For 8 oxygen vacancies I computed gap between filled and empty levels and maximum atomic spin moment at the PBEsol level in Quantum ESPRESSO 7.5. The table gives the values.

```
crystal     crystal structure                                                                 defect  gap between filled and empty levels (eV)  max. spin moment of an atom (μB)
MnP2O6                  P-31m                                            O vacancy, cell of 26 atoms                                      1.67                             4.119
MnO                      R-3m  O vacancy, −3.6% biaxial strain in the (0001) plane, cell of 27 atoms                                      0.43                             3.926
Mg3MnO4                 Pm-3m                    O vacancy (next to 4 Mg and 2 Mn), cell of 31 atoms                                      0.90                             3.908
La2CrFeO6                 R-3                                            O vacancy, cell of 29 atoms                                      0.00                             3.467
Li2MgMn3O8               R-3m                    O vacancy (next to 1 Li and 3 Mn), cell of 27 atoms                                      0.00                             2.434
CrCuSO                     Pm                              O vacancy (site 1 of 2), cell of 31 atoms                                      0.44                             2.304
ScV2AgO7                   C2                              O vacancy (site 3 of 4), cell of 32 atoms                                      0.00                             0.523
ZrTiPb2O6                P4mm                             O vacancy (next to 1 Ti), cell of 29 atoms                                      0.00                             0.021
```

As a rule, the maximum atomic spin moment is larger where the gap between filled and empty levels is larger, though not in every case. The O vacancy in CrCuSO and the O vacancy in La2CrFeO6 are an exception. The O vacancy in CrCuSO has the larger gap between filled and empty levels (0.44 eV against 0.00 eV). Yet its maximum atomic spin moment is smaller, at 2.304 μB against 3.467 μB.